I ran MACE-MPA-0 calculations in MACE on 12 crystals that contain copper to get their mean nearest-neighbour distance and formation energy. The table gives the results.

\begin{tabular}{lrrr}
\hline
crystal & structure & mean nearest-neighbour distance (Å) & formation energy (eV/atom) \\
\hline
Co4Cu7Si & P-43m & 2.37 & 0.523 \\
Co2Cu2N & P4/mmm & 2.03 & 0.350 \\
CoCu & C2/m & 2.46 & 0.151 \\
NiCu & P-3m1 & 2.50 & 0.025 \\
Cu3Au & P6\_3/mmc & 2.61 & -0.035 \\
NiCu2Sn & F-43m & 2.62 & -0.037 \\
Al8CoCu2Ru & I4/mmm & 2.47 & -0.281 \\
Ti2GaCuS6 & P4/mmm & 2.51 & -0.299 \\
Al2Ni5Cu & I4/mmm & 2.51 & -0.406 \\
NdCuSn & P6\_3mc & 2.84 & -0.594 \\
Al3CuP2S2 & P-4m2 & 2.34 & -0.697 \\
Ba2TlCuO5 & P4/mmm & 2.25 & -1.639 \\
\hline
\end{tabular}

There is no clear tendency linking the mean nearest-neighbour distance to the formation energy among these crystals. In this set the formation energy is lowest for Ba2TlCuO5 (-1.639 eV/atom) and highest for Co4Cu7Si (0.523 eV/atom). I get a mean formation energy of 0.186 eV/atom for the 4 crystals that contain cobalt and -0.460 eV/atom for the remaining ones.